### Calculated outward shift of the neighbours, defect formation energy and maximum shift of a host atom for point defects in crystals that contain palladium

This table gives 20 point defects in crystals that contain palladium with their outward shift of the neighbours, defect formation energy and maximum shift of a host atom, calculated in MACE with MACE-MPA-0.

\begin{tabular}{lrrrrr}
\hline
crystal & crystal structure & defect & mean outward shift of neighbours (Å) & defect formation energy (eV) & max. shift of a host atom (Å) \\
\hline
SrPd2As2 & P4/nmm & Pd vacancy (5-fold site), cell of 29 atoms & -0.123 & 1.278 & 0.191 \\
Hf2Pd & antifluorite & Pd vacancy, cell of 23 atoms & -0.119 & 2.589 & 0.119 \\
Pd3Pb2As & R-3m & Pd-on-Pb antisite, cell of 24 atoms & -0.084 & 0.116 & 0.375 \\
HfNi2PdGe2 & P4mm & Ni-on-Hf antisite, cell of 24 atoms & -0.065 & 1.776 & 0.207 \\
AuPd & R-3m & Au vacancy, cell of 31 atoms & -0.047 & 0.931 & 0.069 \\
TiPd5Si & P4/mmm & Pd vacancy (11-fold site), cell of 27 atoms & -0.041 & 1.917 & 0.083 \\
Pd2Rh & CdI2 type & Pd vacancy, cell of 26 atoms & -0.039 & 1.238 & 0.046 \\
Al2Pd3 & I4/mmm & Pd vacancy (14-fold site), cell of 24 atoms & -0.034 & 0.433 & 0.072 \\
NiPdSi & P-62m & Si vacancy (next to 6 Ni and 3 Pd), cell of 26 atoms & -0.031 & 2.930 & 0.065 \\
PdTe & NiAs type & Pd vacancy, cell of 31 atoms & -0.014 & 0.466 & 0.139 \\
Pd2As & P-62m & Pd vacancy (11-fold site), cell of 26 atoms & -0.009 & -0.007 & 0.088 \\
Ni2Pd3PtSi3 & Amm2 & Ni vacancy, cell of 35 atoms & -0.009 & 1.148 & 0.093 \\
PdPt2 & CdI2 type & Pt-on-Pd antisite, cell of 27 atoms & -0.001 & 0.058 & 0.009 \\
Pd3Ru & P6\_3/mmc & Pd-on-Ru antisite, cell of 24 atoms & 0.028 & -1.179 & 0.033 \\
PdSe2 & Pa-3 & Pd-on-Se antisite, cell of 24 atoms & 0.028 & 0.253 & 0.145 \\
Al3Pd2 & P-3m1 & Al-on-Pd antisite, cell of 30 atoms & 0.044 & 3.309 & 0.163 \\
MnPd5Si & P4/mmm & Mn-on-Si antisite, cell of 28 atoms & 0.061 & 2.787 & 0.061 \\
Ni3Pd2Pt3Si4 & Pm & Pt-on-Ni antisite (4-fold site), cell of 24 atoms & 0.073 & -0.062 & 0.128 \\
Ca2Pd3Ge & R-3m & Pd-on-Ge antisite, cell of 24 atoms & 0.094 & 0.301 & 0.127 \\
CaPdPb & P-62m & Ca-on-Pd antisite (next to 6 Ca and 3 Pb), cell of 27 atoms & 0.202 & 1.807 & 0.484 \\
\hline
\end{tabular}

The Ca-on-Pd antisite in CaPdPb has the largest maximum shift of a host atom at 0.484 Å. The Pt-on-Pd antisite in PdPt2 has the smallest maximum shift of a host atom at 0.009 Å. Here maximum shift of a host atom says little about defect formation energy.

Neutral defects only. Energies assume exchange of atoms with the pure elements.